For 10 crystals of three elements, the density and mean nearest-neighbour distance were calculated with rigid-ion Morse in LAMMPS and are given in the table. The mean atomic mass follows from the chemical formula alone.

| crystal | density (g/cm³) | mean nearest-neighbour distance (Å) | mean atomic mass (u) |
|---|---|---|---|
| GeNi2O4 (spinel) | 5.95 | 1.84 | 36 |
| BaSnO3 (I4/mcm) | 7.19 | 2.23 | 61 |
| TiGeO4 (P-42_1m) | 5.15 | 1.91 | 31 |
| ZnGeO3 (Pnma) | 6.66 | 1.91 | 37 |
| TiGeO4 (Pmmm) | 5.15 | 1.91 | 31 |
| MgZnO2 (Pc) | 4.26 | 1.97 | 30 |
| SiSn3O8 (Cmmm) | 6.45 | 1.93 | 43 |
| ZnSnO3 (Pnma) | 7.02 | 2.02 | 46 |
| TiSiO4 (Cmmm) | 4.13 | 1.84 | 23 |
| Mg3NiO4 (Pm-3m) | 4.30 | 2.11 | 24 |

Most crystals with a higher mean atomic mass also show a higher density. MgZnO2 has a higher mean atomic mass than Mg3NiO4, 30 u against 24 u. Its density is nevertheless lower, 4.26 g/cm³ against 4.30 g/cm³. The density ranges from 4.13 g/cm³ for TiSiO4 to 7.19 g/cm³ for BaSnO3.